This table gives the density and density of states near the Fermi level of 11 crystals of three elements. The figures were calculated, using r2SCAN within VASP 6.6.1. We include the mean atomic mass for comparison, but it is derived from the formula rather than from the calculations.

\begin{tabular}{lrrrr}
\hline
crystal & structure & density (g/cm³) & mean atomic mass (u) & DOS within 0.2 eV of the Fermi level (states/eV per atom) \\
\hline
Ni3IrRu4 & Fmm2 & 12.668 & 97 & 1.18 \\
TiTa2Si6 & C222 & 7.474 & 64 & 0.22 \\
CuBiTe2 & R-3m & 8.142 & 132 & 0.27 \\
Ti2CuSb3 & P-4m2 & 7.335 & 87 & 0.70 \\
HfMo3N4 & I4/mmm & 10.346 & 65 & 0.63 \\
NiCu2Sn & Amm2 & 9.378 & 76 & 0.42 \\
NaAlSi & P4/nmm & 2.102 & 26 & 0.10 \\
TaMo2N3 & P-3m1 & 11.067 & 69 & 0.55 \\
LiMg2Zn & Heusler & 2.837 & 30 & 0.24 \\
Al3Ni4Pt & Im-3m & 8.756 & 64 & 0.49 \\
MgCu2Ge & Heusler & 6.649 & 56 & 0.22 \\
\hline
\end{tabular}

- As a general trend, a crystal with a higher density tends to have a higher density of states near the Fermi level too.
- One case running against this is NiCu2Sn, whose density (9.378 g/cm³) exceeds that of Ti2CuSb3 (7.335 g/cm³) while its density of states near the Fermi level (0.42 states/eV per atom) is lower than that of Ti2CuSb3 (0.70 states/eV per atom).
- The highest density of states near the Fermi level in the table belongs to Ni3IrRu4, at 1.18 states/eV per atom, and the lowest to NaAlSi, at 0.10 states/eV per atom.